### Crystals of space group P3m1 and their calculated lattice parameter a and maximum zone-centre phonon frequency without LO shift

Listed here are 7 crystals of space group P3m1 with their lattice parameter a and maximum zone-centre phonon frequency without LO shift, calculated at the SevenNet-0+D3(BJ) level using SevenNet 0.13.0.

| crystal | a (Å) | max. phonon at Γ, no LO shift (cm⁻¹) |
|---|---|---|
| HfPtSnSe6 | 3.760 | 208 |
| CdHg2S3 | 4.180 | 281 |
| MgZnCd2Se4 | 4.202 | 281 |
| MgZnCd2S4 | 4.005 | 346 |
| LaNdO3 | 3.883 | 427 |
| KLiS2 | 4.452 | 501 |
| MgZnCd2O4 | 3.416 | 566 |

Among these crystals, the maximum zone-centre phonon frequency without LO shift reaches its maximum of 566 cm⁻¹ for MgZnCd2O4 and its minimum of 208 cm⁻¹ for HfPtSnSe6. Across this set, the lattice parameter a gives no reliable indication of the maximum zone-centre phonon frequency without LO shift. Each step down the group in MgZnCd2O4 566 cm⁻¹, MgZnCd2S4 346 cm⁻¹, MgZnCd2Se4 281 cm⁻¹ brings a decrease in maximum zone-centre phonon frequency without LO shift.